**Crystals that contain cobalt: density and formation energy**

Values of density and formation energy for 14 crystals that contain cobalt. They were calculated in VASP 6.6.1 with PBEsol.

| crystal | structure | density (g/cm³) | formation energy (eV/atom) |
|---|---|---|---|
| Co3NiSi8 | R-3m | 5.07 | -0.573 |
| Co3RuSi8 | R-3m | 5.33 | -0.519 |
| MgCd2CoO4 | Cm | 5.61 | -1.294 |
| CoPdRuSi6 | Imm2 | 5.69 | -0.445 |
| KCo2SbAs | I4mm | 5.72 | -0.286 |
| Co4Sb3AsS4 | R3 | 7.22 | -0.478 |
| MnCoNi2B2 | Fmm2 | 8.18 | -0.322 |
| Co3NiB2 | Fmm2 | 8.51 | -0.297 |
| Fe6CoGe | P4/mmm | 8.68 | -0.073 |
| TaAlCo4 | F-43m | 10.48 | -0.288 |
| CoNiRu2 | Cm | 11.18 | 0.133 |
| Zn2CoAu | P4/mmm | 12.10 | -0.104 |
| TaCo2Ag | P4/mmm | 12.89 | 0.044 |
| Co2PtRh | P3m1 | 13.65 | 0.065 |

There is a tendency here. Crystals with a higher density usually have a higher formation energy. An example that breaks the trend is MnCoNi2B2, whose density of 8.18 g/cm³ is higher than the 5.72 g/cm³ of KCo2SbAs, but whose formation energy of -0.322 eV/atom is lower than the -0.286 eV/atom of KCo2SbAs. Some of these crystals exist only on paper. Calculations of this kind cannot tell which ones can be made.